The table below lists the surface energy and mean nearest-neighbour distance of 10 films with (10-10) faces that contain tin, calculated with MACE-MPA-0 in MACE.

```
crystal             crystal structure    film  surface energy (J/m²)  mean nearest-neighbour distance (Å)
CoSn(10-10)                    P6/mmm  14.9 Å                  1.407                                2.566
InSn(10-10)                 NiAs type  15.9 Å                  0.343                                3.055
PbSnS2(10-10)                    R-3m   6.0 Å                  0.268                                2.667
Sn3Te2S(10-10)                  P-3m1  11.2 Å                  0.232                                2.927
SiSnC2(10-10)                  P6_3mc  14.5 Å                  0.979                                1.953
Cu3AuSn4(10-10)                 P-3m1  10.8 Å                  0.582                                2.633
Sn3N4(10-10)                   P6_3/m   7.6 Å                  1.131                                2.034
Ni6Cu2AuSn3(10-10)              P-3m1  10.9 Å                  1.263                                2.521
NiAuSn2(10-10)                  P-3m1  10.9 Å                  0.698                                2.639
AuSn(10-10)                 NiAs type  15.3 Å                  0.489                                2.840
```

The surface energy ranges from 0.232 J/m² for Sn3Te2S(10-10) to 1.407 J/m² for CoSn(10-10). As a tendency, a crystal with a larger mean nearest-neighbour distance has a lower surface energy. Not every pair fits. Take CoSn(10-10) (mean nearest-neighbour distance 2.566 Å, surface energy 1.407 J/m²) and SiSnC2(10-10) (mean nearest-neighbour distance 1.953 Å, surface energy 0.979 J/m²): CoSn(10-10) has the larger mean nearest-neighbour distance, yet its surface energy is higher.